# A comparison of transverse speed of sound, mean nearest-neighbour distance, formation energy and density among crystals of three elements

For each of 12 crystals of three elements, we calculated the transverse speed of sound, mean nearest-neighbour distance, formation energy and density with LDA, using GPAW 26.7.0.

| crystal | structure | transverse speed of sound (km/s) | mean nearest-neighbour distance (Å) | formation energy (eV/atom) | density (g/cm³) |
|---|---|---|---|---|---|
| ScB2C2 | P4/mbm | 6.01 | 1.691 | −0.45 | 3.5 |
| Zr4PN3 | Pm-3m | 4.47 | 2.357 | −1.68 | 6.9 |
| Al4Co3Os | Im-3m | 4.03 | 2.474 | −0.59 | 8.5 |
| Al3Ru4Si | Im-3m | 3.90 | 2.541 | −0.67 | 8.4 |
| NaCaP | P-62m | 3.84 | 2.847 | −0.86 | 2.4 |
| LaSc3P4 | Pm-3m | 3.75 | 2.712 | −1.42 | 4.1 |
| NbRhIr2 | P4/mmm | 3.51 | 2.716 | −0.60 | 17.0 |
| Al4CoOs3 | Im-3m | 3.18 | 2.548 | −0.40 | 12.0 |
| In4SbP3 | I-42m | 2.42 | 2.553 | −0.17 | 5.3 |
| HfPdPb | half-Heusler | 2.09 | 2.730 | −0.54 | 13.0 |
| LiMg2Ag3 | P-3m1 | 1.99 | 2.734 | −0.25 | 6.5 |
| LaPd2Pb | P4/mmm | 1.35 | 3.007 | −0.55 | 11.1 |

ScB2C2 has the highest transverse speed of sound in the set, at 6.01 km/s, while the lowest transverse speed of sound belongs to LaPd2Pb, at 1.35 km/s. Sorting the table by mean nearest-neighbour distance shows the transverse speed of sound mostly decreasing as the mean nearest-neighbour distance increases. Compare NaCaP and In4SbP3. The mean nearest-neighbour distance of NaCaP (2.847 Å) is larger than that of In4SbP3 (2.553 Å), but the transverse speed of sound of NaCaP (3.84 km/s) is higher than that of In4SbP3 (2.42 km/s).